The table lists the density and Poisson's ratio of 9 crystals of space group P3m1, calculated with MACE-MPA-0+D3(BJ) in MACE 0.3.16.

| crystal | density (g/cm³) | Poisson's ratio |
|---|---|---|
| Al4TeSe2S | 3.5 | 0.28 |
| Sn5SeS9 | 4.7 | 0.25 |
| Al4Te2SeS | 3.7 | 0.27 |
| Zn3Be2HgS6 | 4.5 | 0.34 |
| Ga5InAs6 | 5.3 | 0.31 |
| Sn4Se3S5 | 5.1 | 0.24 |
| VSnS4 | 4.2 | 0.32 |
| Ga4TeSe2S | 4.9 | 0.26 |
| BiPTe2 | 7.3 | 0.35 |

The highest Poisson's ratio in the table belongs to BiPTe2 (0.35), the lowest to Sn4Se3S5 (0.24). No clear tendency links the Poisson's ratio of these crystals to their density. The mean Poisson's ratio is 0.26 among the 5 crystals that contain selenium and 0.33 among the others. Calculations like these do not tell whether every listed crystal can be made. Some have never been made and exist only on paper.